Here we have 8 sheets that contain chlorine, and for each one the table lists the mean nearest-neighbour distance, band gap and layer spacing, all calculated with r2SCAN+D3(BJ) in VASP.

| crystal | form | mean nearest-neighbour distance (Å) | band gap (eV) | layer spacing (Å) |
|---|---|---|---|---|
| BiTeCl | 2 layers | 2.968 | 1.3 | 6.3714 |
| YCl | 2 layers | 2.765 | 0.0 | 9.3155 |
| MgCd2Cl6 | 3 layers | 2.539 | 4.6 | 5.8842 |
| SbAsI3Cl3 | 2 layers | 2.501 | 2.8 | 6.4932 |
| ScCl3 | 2 layers | 2.491 | 4.3 | 5.9066 |
| TiCl3 | 2 layers | 2.417 | 0.6 | 5.8518 |
| ZnGeCl6 | 2 layers | 2.323 | 3.0 | 5.8847 |
| CuCl2 | 3 layers | 2.277 | 0.7 | 5.7332 |

- On the whole, layer spacing and mean nearest-neighbour distance go up together, in the sense that crystals whose layer spacing is larger mostly have a larger mean nearest-neighbour distance.
- One exception is ScCl3 against MgCd2Cl6: ScCl3 has the larger layer spacing (5.9066 Å against 5.8842 Å), yet its mean nearest-neighbour distance is smaller, 2.491 Å against 2.539 Å.
- Of all the crystals here, YCl gives the largest layer spacing, 9.3155 Å, and CuCl2 the smallest layer spacing, 5.7332 Å.